Calculations with PET-OMat-S in UPET provided the change in volume per atom and distance to the site's neighbours of 19 point defects in crystals that contain cadmium, which are summarized in the table below.

| crystal | crystal structure | defect | change in volume (%) | mean distance to neighbours (Å) |
|---|---|---|---|---|
| MgZnCd2O4 | P3m1 | Cu-doped, cell of 32 atoms | -2.4 | 2.0045 |
| CdP2 | I4_122 | S-doped, cell of 24 atoms | 0.7 | 2.1763 |
| Zn5CdO6 | P3m1 | Ag-doped, cell of 48 atoms | 1.2 | 2.2647 |
| Zn3CdHg2Se6 | Cm | 16.7% Al | 0.9 | 2.4761 |
| Zn2CdO3 | P6_3mc | Cl-doped, cell of 36 atoms | 3.3 | 2.4905 |
| CdSiP2 | I-42d | Se-doped, cell of 32 atoms | 2.5 | 2.5225 |
| CdS | zinc blende | In-doped, cell of 32 atoms | 0.3 | 2.5256 |
| Al2CdSe4 | spinel | 12.5% As | 0.4 | 2.5589 |
| Cd4SeS3 | P3m1 | 25% In | 4.0 | 2.6188 |
| Mg2ZnCdS4 | R3m | Sb-doped, cell of 32 atoms | 2.8 | 2.6328 |
| HgCdTe2 | P-4m2 | Al-doped, cell of 32 atoms | -0.8 | 2.6890 |
| CdCu2SnTe2Se2 | Fmm2 | Cl-doped, cell of 32 atoms | -1.1 | 2.7000 |
| Mg2ZnCd3Te6 | C222 | 8.33% Sb | 0.2 | 2.7287 |
| Cd4TeS3 | P3m1 | Sb-doped, cell of 32 atoms | 2.0 | 2.7361 |
| Cd5Se2S3 | R3m | 16.7% Sb | 1.5 | 2.7642 |
| CdPbTeSe | R3m | 25% Al | -1.3 | 2.8390 |
| KCdSb | P4/nmm | Ge-doped, cell of 24 atoms | -1.7 | 2.8404 |
| Mg4CdS5 | R3m | 6.67% I | 3.4 | 2.9433 |
| Cd4TeSeS2 | I-42m | I-doped, cell of 32 atoms | 0.8 | 3.0328 |

Comparing the distance to the site's neighbours with the change in volume per atom across the table reveals no consistent pattern. At the upper end of the change in volume per atom column stands Cd4SeS3 with 25% In with 4.0 %. At the lower end stands Cu-doped MgZnCd2O4 with -2.4 %.

Although Cl-doped Zn2CdO3 and In-doped CdS are very close in distance to the site's neighbours, at 2.4905 Å and 2.5256 Å, their values of the change in volume per atom, 3.3 % and 0.3 %, are clearly apart. Among the entries, 7 contain sulfur. Their mean change in volume per atom is 2.1 %, compared with 0.2 % for the rest.